Table of density, volume per atom and formation energy for crystals of space group R3m that contain nitrogen

Listed below are the density, volume per atom and formation energy of 8 crystals of space group R3m that contain nitrogen. All values were calculated with SevenNet-l3i5 in SevenNet.

| crystal | density (g/cm³) | volume per atom (Å³) | formation energy (eV/atom) |
|---|---|---|---|
| HfTi3NbN5 | 7.803 | 10.322 | −1.5935 |
| ZrTi4V2N7 | 5.889 | 9.720 | −1.5284 |
| HfTiCN | 9.458 | 11.077 | −1.3865 |
| Ti4V2MoN7 | 6.096 | 9.482 | −1.3282 |
| Ti2NbCr2N5 | 6.310 | 9.543 | −1.0544 |
| HfGe2N4 | 7.800 | 11.551 | −0.4238 |
| MnCoN2 | 6.090 | 9.672 | −0.2210 |
| WMoN | 13.345 | 12.186 | −0.1404 |

The crystals with a larger volume per atom mostly also have a higher density. ZrTi4V2N7 runs against this tendency: its volume per atom is larger than that of Ti4V2MoN7 (9.720 Å³ vs. 9.482 Å³), but its density is lower (5.889 g/cm³ vs. 6.096 g/cm³).

Density is the mean atomic mass divided by the volume per atom. With mass in u and volume in Å³, multiplying by 1.6605 gives g/cm³. Of all entries, WMoN has the largest volume per atom and Ti4V2MoN7 the smallest volume per atom, with 12.186 Å³ and 9.482 Å³.